### Crystals of space group Imma and their computed transverse speed of sound, band gap and mean nearest-neighbour distance

This table covers 17 crystals of space group Imma. The columns give transverse speed of sound, band gap and mean nearest-neighbour distance, calculated with PBEsol using the unnamed code. The mean atomic mass column is derived from the formula alone.

```
crystal     transverse speed of sound (km/s)  mean atomic mass (u)  band gap (eV)  mean nearest-neighbour distance (Å)
PtSnTe4                                 1.33                137.36            0.0                               2.7255
InRuPb                                  1.88                141.03            0.0                               2.7847
Ca3SiSe                                 2.27                 45.46            0.4                               2.8239
Ca3GeS                                  2.53                 44.98            0.6                               2.7434
TiMoN                                   3.90                 52.61            0.0                               2.0212
ScInN2                                  4.20                 46.95            0.7                               2.2534
Sn3PbSeS3                               2.27                 92.31            0.0                               2.8973
WSnS4                                   2.16                 71.80            0.0                               2.4253
MgGaInO4                                3.47                 38.98            2.2                               2.0247
YAlO3                                   4.38                 32.78            4.4                               1.9545
AlCuW                                   3.40                 91.46            0.0                               2.5259
LiInTe2                                 1.60                 94.24            0.0                               2.9195
Ca3SiS                                  2.81                 36.08            0.6                               2.7418
TiAlCu                                  3.95                 46.13            0.0                               2.5884
Y2Cu2SeSO2                              2.63                 55.99            1.4                               2.3068
AlCuMo                                  3.83                 62.16            0.0                               2.5235
NbCrN2                                  4.27                 43.23            0.0                               2.0891
```

The highest transverse speed of sound belongs to YAlO3. The lowest belongs to PtSnTe4. As a tendency, a higher transverse speed of sound goes with a smaller mean nearest-neighbour distance. Ca3SiS and WSnS4 go against the tendency. The transverse speed of sound is higher for Ca3SiS, at 2.81 km/s against 2.16 km/s. Its mean nearest-neighbour distance is still larger, at 2.7418 Å against 2.4253 Å. For the 3 crystals that contain nitrogen, the mean transverse speed of sound is 4.12 km/s. For the rest it is 2.75 km/s.

Some of these crystals exist only on paper. Calculations like these cannot show which of them can be made.